Calculated effective hole masses of crystals of space group Pm that contain sulfur

Quantum ESPRESSO calculations with rev-vdW-DF2 gave the effective hole masses of the 10 crystals of space group Pm that contain sulfur in the table. The mean atomic mass is taken from the formula, not computed.

```
crystal      hole mass (mₑ)  mean atomic mass (u)
Pb4TeSeS2             0.206                   137
WMo3Te2S6             0.978                    77
WMo3Te5S3             1.993                   100
Mo4Te2Se3S3           1.149                    81
InSbS                 0.694                    90
Ge5Sn3Se5S3           0.371                    76
ZrPtSe2S2             0.723                    85
In2Sb2SeS             0.542                    97
Ge8Te3Se4S            0.323                    82
Ge7SnSe6S2            0.498                    73
```

No crystal in the table exceeds WMo3Te5S3 in effective hole mass (1.993 mₑ), and none falls below Pb4TeSeS2 (0.206 mₑ). The table shows no clear relation between effective hole mass and mean atomic mass. Averaged over the 3 crystals that contain molybdenum, the effective hole mass is 1.373 mₑ, against 0.480 mₑ for the rest.